Results for crystals that contain lead: median optical transition energy, refractive index at 589 nm and refractive index at 193 nm

This table lists the median optical transition energy, refractive index at 589 nm and refractive index at 193 nm of 6 crystals that contain lead, calculated with r2SCAN (shifted to the RS-DDH gap) in VASP. The mean atomic mass column comes straight from the chemical formula, not from the calculations.

<table>
<tr><th>crystal</th><th>mean atomic mass (u)</th><th>median optical transition energy (eV)</th><th>refractive index at 589 nm</th><th>refractive index at 193 nm</th></tr>
<tr><td>SnPbO3 (cubic perovskite)</td><td>74.78</td><td>7.62</td><td>2.3</td><td>2.07</td></tr>
<tr><td>PbTiO3 (P4mm)</td><td>60.61</td><td>7.98</td><td>2.4</td><td>3.00</td></tr>
<tr><td>Ti2SnPbO6 (I4mm)</td><td>51.76</td><td>7.64</td><td>2.4</td><td>2.95</td></tr>
<tr><td>HfPbO3 (cubic perovskite)</td><td>86.74</td><td>7.38</td><td>2.4</td><td>2.62</td></tr>
<tr><td>PbZrO3 (cubic perovskite)</td><td>69.28</td><td>7.07</td><td>2.5</td><td>2.75</td></tr>
<tr><td>PbTiO3 (cubic perovskite)</td><td>60.61</td><td>6.43</td><td>2.8</td><td>2.61</td></tr>
</table>

On the whole, a higher refractive index at 589 nm goes along with a lower median optical transition energy in this table. PbTiO3 (P4mm) doesn't follow this tendency: its refractive index at 589 nm is higher than that of SnPbO3 (2.4 against 2.3), yet its median optical transition energy is higher (7.98 eV against 7.62 eV). The highest refractive index at 589 nm in the table belongs to PbTiO3 (cubic perovskite), at 2.8, and the lowest refractive index at 589 nm belongs to SnPbO3, at 2.3.